## Crystals that contain lanthanum: density and mean nearest-neighbour distance

The calculations used PBEsol as implemented in GPAW 26.7.0. They were carried out for 16 crystals that contain lanthanum. The table gives the resulting density and mean nearest-neighbour distance. These calculations do not show whether every crystal here can be made. Some of them exist only on paper.

| crystal | structure | density (g/cm³) | mean nearest-neighbour distance (Å) |
|---|---|---|---|
| La8Te | P-62m | 6.8 | 3.3761 |
| LaMg4 | Fmmm | 2.9 | 3.0157 |
| LaMn4In8 | I4/mmm | 8.3 | 2.8401 |
| LaLuS2 | P4/mmm | 7.2 | 2.7925 |
| NaCaLaCl6 | P312 | 2.7 | 2.7484 |
| LiLaSnP2 | Pmmm | 5.3 | 2.6637 |
| LiLaCdP2 | Pmmm | 5.5 | 2.6287 |
| La3Sc3Tl2C2 | P-4m2 | 7.2 | 2.5533 |
| LaYCo2Si2 | P4mm | 6.1 | 2.5170 |
| LaNiAsO | P4/nmm | 7.1 | 2.3467 |
| LaF3 | ReO3 type | 3.3 | 2.3182 |
| Ba2LaInCu2O7 | Pmm2 | 6.7 | 2.1394 |
| KLaTiO4 | P4/nmm | 4.9 | 2.1123 |
| LaNbO4 | Cmmm | 5.6 | 2.0419 |
| LaTaO4 | P2/c | 7.8 | 2.0065 |
| LaRh2B2C | I4/mmm | 8.2 | 1.9411 |

La8Te has the largest mean nearest-neighbour distance of the table, 3.3761 Å. LaRh2B2C has the smallest, 1.9411 Å. The mean nearest-neighbour distance and the density show no clear relation in this table. LaLuS2 and NaCaLaCl6 are close in mean nearest-neighbour distance, with 2.7925 Å and 2.7484 Å. They are far apart in density, with 7.2 g/cm³ and 2.7 g/cm³.